# On the defect formation energy, maximum gap near the Fermi level and outward shift of the neighbours of point defects in crystals that contain magnesium

In this table you will find 8 point defects in crystals that contain magnesium. I computed their defect formation energy, maximum gap near the Fermi level and outward shift of the neighbours with PBE, running the unnamed code.

```
crystal     crystal structure                                                defect  defect formation energy (eV)  max. gap near the Fermi level (eV)  mean outward shift of neighbours (Å)
Mg3AlGaO6                 R3m                          Ga vacancy, cell of 43 atoms                         8.304                               2.818                                  0.13
Mg2SiSnN4                 I-4                   Sn-on-Si antisite, cell of 40 atoms                         3.640                               1.943                                  0.27
Mg4Zn3O7                 C2/m             O vacancy (site 4 of 4), cell of 55 atoms                         4.895                               1.820                                 -0.06
La4MgS6O               P6_3mc             S vacancy (3-fold site), cell of 23 atoms                         4.009                               1.774                                 -0.01
MgZnO2                   P3m1                   Zn-on-Mg antisite, cell of 36 atoms                         2.396                               1.648                                  0.02
MgZnSeS                  P3m1  Se vacancy (next to 1 Mg and 3 Zn), cell of 47 atoms                         3.565                               1.329                                 -0.17
MgZnCdO3                 P3m1                          Cd vacancy, cell of 23 atoms                         3.449                               1.313                                  0.10
Mg2ZnCdTe4                 Cm  Te vacancy (next to 3 Mg and 1 Zn), cell of 31 atoms                         3.329                               1.018                                 -0.20
```

Broadly, I see defect formation energy and maximum gap near the Fermi level rising and falling together here, in the sense that a higher defect formation energy tends to come with a larger maximum gap near the Fermi level. I would point to the Cd vacancy in MgZnCdO3 and the Zn-on-Mg antisite in MgZnO2 as a case that goes against this. Although the Cd vacancy in MgZnCdO3 has the higher defect formation energy (3.449 eV, compared with 2.396 eV), its maximum gap near the Fermi level (1.313 eV) is smaller than that of the Zn-on-Mg antisite in MgZnO2 (1.648 eV). Of the crystals in the table, the Ga vacancy in Mg3AlGaO6 has the highest defect formation energy (8.304 eV) and the Zn-on-Mg antisite in MgZnO2 the lowest (2.396 eV). The defects are neutral, and their energies are for atoms exchanged with the pure elements.